**Crystals of space group I-4m2: elastic constant C13 and transverse speed of sound**

This data set lists the elastic constant C13 and transverse speed of sound of 9 crystals of space group I-4m2. All values were calculated with r2SCAN in VASP.

\begin{tabular}{lrr}
\hline
crystal & C13 (GPa) & transverse speed of sound (km/s) \\
\hline
AlGa2N3 & 160 & 4.74 \\
Ga3As2N & 67 & 3.07 \\
Si2Ge & 55 & 4.41 \\
SiGe & 54 & 4.01 \\
Be2Cd3Se4S & 54 & 2.15 \\
GaIn2As2P & 49 & 2.63 \\
Mg4CdSe3S2 & 48 & 2.33 \\
AlGa2Sb3 & 39 & 2.58 \\
AlIn4Sb5 & 35 & 2.13 \\
\hline
\end{tabular}

Sorting the table by transverse speed of sound shows that the elastic constant C13 is mostly higher where the transverse speed of sound is higher, though not in every case. The trend does not hold for AlGa2Sb3 and Be2Cd3Se4S. Although AlGa2Sb3 has the higher transverse speed of sound of the two (2.58 km/s versus 2.15 km/s), its elastic constant C13 of 39 GPa is lower than that of Be2Cd3Se4S (54 GPa). AlGa2N3 has the highest elastic constant C13 of all entries, at 160 GPa. At the other end is AlIn4Sb5, with 35 GPa.